Results for crystals of two elements: Young's modulus, Poisson's ratio and elastic constant C13

The table below holds the Young's modulus, Poisson's ratio and elastic constant C13 of 10 crystals of two elements, obtained from rev-vdW-DF2 calculations performed in CP2K.

| crystal | structure | Young's modulus (GPa) | Poisson's ratio | C13 (GPa) |
|---|---|---|---|---|
| B2Te5 | I4/m | 59 | 0.159 | 13 |
| MgAl | R-3m | 61 | 0.284 | 34 |
| GeSe | R3m | 64 | 0.231 | 25 |
| GeS | R3m | 70 | 0.232 | 28 |
| Ag3Au | P4/mmm | 86 | 0.374 | 101 |
| WO3 | P4/nmm | 246 | 0.263 | 94 |
| NbP | I4_1md | 277 | 0.257 | 124 |
| IrO2 | rutile | 282 | 0.334 | 198 |
| WO2 | rutile | 389 | 0.284 | 161 |
| MoB2 | P6/mmm | 425 | 0.265 | 218 |

The highest Poisson's ratio belongs to Ag3Au (0.374), the lowest to B2Te5 (0.159). In most cases, the elastic constant C13 is higher where the Poisson's ratio is higher. Ag3Au departs from this trend: its Poisson's ratio of 0.374 exceeds the 0.265 of MoB2, yet its elastic constant C13 of 101 GPa is lower than the 218 GPa of MoB2. The Poisson's ratio of WO3, 0.263, is close to that of MoB2, 0.265. Their elastic constants C13, 94 GPa and 218 GPa, are not.